## A table of Young's modulus, maximum zone-centre phonon frequency without LO shift and elastic constant C13 for crystals of space group R-3

This table covers 7 crystals of space group R-3. The Young's modulus, maximum zone-centre phonon frequency without LO shift and elastic constant C13 shown for each were computed with PBEsol, and the runs were done in VASP.

| crystal | Young's modulus (GPa) | max. phonon at Γ, no LO shift (cm⁻¹) | C13 (GPa) |
|---|---|---|---|
| ScAl3O6 | 274 | 703.8 | 79.6 |
| MgSnB2O6 | 212 | 1228.5 | 79.9 |
| YScO3 | 185 | 611.0 | 105.2 |
| Na2SnTeO6 | 183 | 779.3 | 82.5 |
| CaSnB2O6 | 156 | 1222.1 | 80.2 |
| SrSnB2O6 | 131 | 1221.4 | 78.7 |
| LiTaF6 | 15 | 701.7 | 2.0 |

In this table, MgSnB2O6 has the highest maximum zone-centre phonon frequency without LO shift, at 1228.5 cm⁻¹, and YScO3 the lowest, at 611.0 cm⁻¹. The maximum zone-centre phonon frequency without LO shift and the Young's modulus do not show any clear connection across these crystals. With almost equal maximum zone-centre phonon frequency without LO shift (703.8 cm⁻¹ for ScAl3O6, 701.7 cm⁻¹ for LiTaF6), these two still differ clearly in Young's modulus: 274 GPa against 15 GPa. Whether all of these crystals can actually be made is not something these calculations tell us. Some exist only on paper.